Below are the band gap and Poisson's ratio of 10 crystals with the fluorite structure. Every value was computed with PBEsol using VASP.

| crystal | band gap (eV) | Poisson's ratio |
|---|---|---|
| HgF2 | 0.77 | 0.4251 |
| PtPb2 | 0.00 | 0.4101 |
| SnF2 | 3.15 | 0.3720 |
| CaBr2 | 3.69 | 0.3652 |
| TiO2 | 1.07 | 0.3532 |
| ZrO2 | 3.32 | 0.3106 |
| HfO2 | 3.75 | 0.3070 |
| TiBr2 | 0.74 | 0.2964 |
| VH2 | 0.00 | 0.2807 |
| SrH2 | 0.49 | 0.2254 |

Across these crystals, the Poisson's ratio and the band gap do not appear to be related in any obvious way. In this set, SrH2 has the lowest Poisson's ratio, at 0.2254, and HgF2 the highest Poisson's ratio, at 0.4251.